The density and volume per atom given below for 14 crystals that contain aluminium were obtained from vdW-DF-C09 calculations performed with SIESTA 5.4.2. The mean atomic mass listed in the table is not a calculated quantity but follows directly from the chemical formula.

```
crystal       structure  mean atomic mass (u)  density (g/cm³)  volume per atom (Å³)
AlBN2             P-6m2                  16.5            2.576                 10.61
AlN         zinc blende                  20.5            3.203                 10.62
AlN               P-6m2                  20.5            3.002                 11.33
LaYScAlO6            R3                  39.6            5.630                 11.67
Al2O3            P3_121                  20.4            2.856                 11.86
TiAl4Co2Pt         Amm2                  58.6            7.229                 13.46
Al3B3Sb2N4           Cm                  34.4            4.101                 13.93
AlBP2             P-4m2                  24.9            2.568                 16.12
ScAl3        Cu3Au type                  31.5            3.039                 17.20
BaZrAl4Si4         P2/m                  44.9            3.590                 20.76
Al7As3P4            R3m                  38.4            2.905                 21.94
Al2SbP             P3m1                  51.7            3.428                 25.03
AlSb           wurtzite                  74.4            4.163                 29.67
Ba3Al2Pb2          Immm                 125.8            5.884                 35.49
```

The density and the mean atomic mass are positively correlated in this set, in that a higher density usually goes together with a higher mean atomic mass. AlN (zinc blende) and Al7As3P4 provide a counterexample. The density of AlN (zinc blende) is higher (3.203 g/cm³ against 2.905 g/cm³), but the mean atomic mass of AlN (zinc blende) is lower (20.5 u against 38.4 u). The volume per atom is 21.94 Å³ for Al7As3P4 and 10.62 Å³ for AlN (zinc blende). This difference outweighs the heavier atoms of Al7As3P4, which is why Al7As3P4 is the less dense crystal, density being the ratio of mean atomic mass to volume per atom. The values of density span the interval between 2.568 g/cm³, for AlBP2, and 7.229 g/cm³, for TiAl4Co2Pt.